For 14 crystals of space group P4/nmm, the table gives the maximum zone-centre phonon frequency without LO shift and lattice parameter a as we calculate them with r2SCAN+rVV10, using VASP 6.6.1. The formula alone gives the mean atomic mass, so this column is not a calculated result.

```
crystal  mean atomic mass (u)  max. phonon at Γ, no LO shift (cm⁻¹)  a (Å)
CuSe                     71.3                                237.02  3.745
PbS                     119.6                                173.68  5.071
CdO                      64.2                                463.06  4.151
HfSiS                    79.5                                367.14  3.517
GeSnO2                   55.8                                556.44  3.682
Pb2SeS                  131.4                                185.13  4.265
CuI                      95.2                                148.05  4.057
HfSiSe                   95.2                                341.90  3.586
SnO                      67.4                                479.18  3.799
SnSe                     98.8                                142.13  5.091
HfSiTe                  111.4                                330.51  3.646
GeO                      44.3                                517.19  3.554
SrO                      51.8                                384.96  4.408
SnS                      75.4                                217.59  4.826
```

The maximum zone-centre phonon frequency without LO shift ranges from 142.13 cm⁻¹ for SnSe to 556.44 cm⁻¹ for GeSnO2. As a tendency, the table pairs a higher maximum zone-centre phonon frequency without LO shift with a lower mean atomic mass. Pb2SeS and SnSe go against this tendency: Pb2SeS has the higher maximum zone-centre phonon frequency without LO shift (185.13 cm⁻¹ against 142.13 cm⁻¹), yet its mean atomic mass is higher, 131.4 u against 98.8 u. For the remaining crystals the mean maximum zone-centre phonon frequency without LO shift is 238.13 cm⁻¹, while for the 5 that contain oxygen it is 480.17 cm⁻¹.